Using PBE in GPAW with local orbitals, we calculated the work function and density of states near the Fermi level of 9 films that contain platinum, and the results are listed below. For the record, PBEsol was used to relax the crystal structures before these values were calculated.

| crystal | crystal structure | film | work function (eV) | DOS within 0.2 eV of the Fermi level (states/eV per atom) |
|---|---|---|---|---|
| Pt2Ru3(001) | – | 9 Å, Pt at the surface | 5.408 | 1.06 |
| AlCuPtIr(110) | – | 8 Å, Pt at the surface | 5.148 | 0.62 |
| Pt2Ge(10-10) | P-62m | 5.9 Å | 5.076 | 0.42 |
| PdPt4Si2Ge(010) | – | 12 Å, Pd at the surface | 4.803 | 0.31 |
| PtGe2(100) | Pnnm | 11.5 Å | 4.729 | 0.49 |
| Pt4Si2GeSn(010) | – | 12 Å, Sn at the surface | 4.432 | 0.41 |
| ZrPtGe2(100) | Pmn2_1 | 8.2 Å | 4.135 | 0.52 |
| Pt4Si2GePb(010) | – | 12 Å, Pb at the surface | 4.080 | 0.40 |
| Li2Pt(11-20) | P6/mmm | 8.3 Å | 3.320 | 0.25 |

Crystals with a higher density of states near the Fermi level tend to have a larger work function as well, though there are exceptions. Exceptions exist. For ZrPtGe2(100), the density of states near the Fermi level is 0.52 states/eV per atom and the work function 4.135 eV, for PdPt4Si2Ge(010) they are 0.31 states/eV per atom and 4.803 eV, so the density of states near the Fermi level of ZrPtGe2(100) is higher while its work function is smaller.